**Films with (11-20) faces: density of states near the Fermi level and work function**

The table lists density of states near the Fermi level and work function for 17 films with (11-20) faces, calculated with PBEsol in VASP. The crystal structures had been relaxed with PBE before these calculations.

| crystal | crystal structure | film | DOS within 0.2 eV of the Fermi level (states/eV per atom) | work function (eV) |
|---|---|---|---|---|
| Ca2P(11-20) | R-3m | 6.2 Å | 0.58 | 2.81 |
| Nb2C(11-20) | CdI2 type | 7.8 Å | 0.64 | 3.43 |
| TiIn(11-20) | WC type | 9.3 Å | 1.27 | 3.82 |
| TaNbC2(11-20) | P-6m2 | 3.7 Å | 0.32 | 4.02 |
| Mo2C(11-20) | P-3m1 | 7.7 Å | 0.77 | 4.10 |
| HfSi(11-20) | NiAs type | 5.6 Å | 1.07 | 4.22 |
| Al4CoRu(11-20) | R-3m | 4.1 Å | 0.59 | 4.31 |
| MoN(11-20) | – | 9 Å, Mo at the surface | 0.63 | 4.41 |
| NaSn2As2(11-20) | R-3m | 6.1 Å | 0.88 | 4.41 |
| Al4CuRu(11-20) | R-3m | 8.2 Å | 0.48 | 4.47 |
| AuPdSn2(11-20) | – | 8 Å, Sn at the surface | 0.64 | 4.50 |
| Si2GeC(11-20) | R3m | 6.9 Å | 0.29 | 4.53 |
| Al3Ir(11-20) | P6_3/mmc | 10.7 Å | 0.24 | 4.57 |
| CrNiTe2(11-20) | P-3m1 | 8.0 Å | 0.77 | 4.66 |
| Rh(11-20) | hcp | 5.5 Å | 2.11 | 4.76 |
| CoPt(11-20) | – | 8 Å, Co at the surface | 1.30 | 4.96 |
| Si3C(11-20) | P3m1 | 5.1 Å | 0.48 | 5.18 |

The density of states near the Fermi level and the work function do not follow each other in any clear way here. Nb2C(11-20): density of states near the Fermi level 0.64 states/eV per atom, work function 3.43 eV. MoN(11-20): density of states near the Fermi level 0.63 states/eV per atom, work function 4.41 eV. Close in density of states near the Fermi level, far apart in work function.